Minimum direct gap and ionisation energy of films with (11-20) faces

The table below gives the minimum direct gap and ionisation energy for 16 films with (11-20) faces. All numbers come from PBE calculations run in SIESTA. Before these calculations, all structures were relaxed with PBEsol.

| crystal | crystal structure | film | minimum direct gap (eV) | ionisation energy (eV) |
|---|---|---|---|---|
| HgCdSe2(11-20) | P3m1 | 6.5 Å | 1.683 | 5.538 |
| Al2GaP2N(11-20) | P3m1 | 3.6 Å | 1.812 | 5.509 |
| MgHgTeSe(11-20) | R3m | 8.9 Å | 1.535 | 5.504 |
| AlAs(11-20) | wurtzite | 6.0 Å | 1.352 | 5.337 |
| AlGaAsN(11-20) | P3m1 | 3.6 Å | 2.280 | 5.329 |
| Zn2HgTe2Se(11-20) | P3m1 | 4.3 Å | 2.333 | 5.318 |
| In2AsP(11-20) | P3m1 | 6.3 Å | 1.520 | 5.252 |
| CuAgI2(11-20) | P3m1 | 4.3 Å | 2.689 | 5.048 |
| In3AsPN(11-20) | P3m1 | 8.0 Å | 0.738 | 4.917 |
| GaInSb2(11-20) | P3m1 | 4.5 Å | 1.354 | 4.894 |
| GaIn4Sb2P3(11-20) | R3m | 6.4 Å | 0.452 | 4.816 |
| Al2Ga4BiSbP4(11-20) | – | 8 Å, Bi at the surface | 1.230 | 4.625 |
| LuCuS2(11-20) | P3m1 | 7.6 Å | 1.867 | 4.550 |
| Ge(11-20) | P6_3/mmc | 10.0 Å, H-capped | 1.410 | 4.410 |
| ScAlN2(11-20) | P3m1 | 6.7 Å | 2.398 | 4.202 |
| Li2AlCuAs2(11-20) | R3m | 8.3 Å | 1.000 | 3.778 |

The highest ionisation energy in the table belongs to HgCdSe2(11-20) (5.538 eV). The lowest ionisation energy belongs to Li2AlCuAs2(11-20) (3.778 eV). I could not find a clear trend between the minimum direct gap and the ionisation energy in this table.